Here are shear modulus, elastic constant C33 and longitudinal speed of sound for 17 crystals of space group R3m that contain carbon. The calculations used PET-OMat-S and were carried out in UPET 0.3.1.

| crystal | shear modulus (GPa) | C33 (GPa) | longitudinal speed of sound (km/s) |
|---|---|---|---|
| GaMo2C | 92.74 | 304.6 | 6.0 |
| Si8PbC | 26.39 | 100.8 | 5.5 |
| HfTiC | 63.58 | 216.3 | 5.0 |
| Ti4MoCN4 | 145.25 | 440.7 | 8.8 |
| TaSiC2 | 88.45 | 400.9 | 6.3 |
| HfWSiC | 36.70 | 280.6 | 4.5 |
| Zr2W2C3 | 102.31 | 419.7 | 5.9 |
| HfMoSiC | 40.27 | 258.7 | 5.0 |
| Zr2Ti5C3N4 | 156.42 | 442.4 | 8.9 |
| CdSiTeC | 16.55 | 80.4 | 3.6 |
| Ge3Sn2Pb2C | 21.27 | 87.0 | 3.4 |
| Nb3CN | 94.63 | 357.3 | 6.8 |
| TaVMoC2 | 127.98 | 423.6 | 6.5 |
| Ti3VWC5 | 179.00 | 473.8 | 8.4 |
| HfNbW2C3 | 93.22 | 473.1 | 5.5 |
| HfVMoC2 | 116.36 | 404.3 | 6.3 |
| HfCrSiC | 50.68 | 274.4 | 5.2 |

Crystals with a higher shear modulus mostly have a higher longitudinal speed of sound as well. HfTiC and Si8PbC are one exception to this. The shear modulus of HfTiC is higher (63.58 GPa against 26.39 GPa). Its longitudinal speed of sound is lower (5.0 km/s against 5.5 km/s). For the 3 crystals that contain nitrogen, the longitudinal speed of sound averages 8.2 km/s. For all others it averages 5.5 km/s.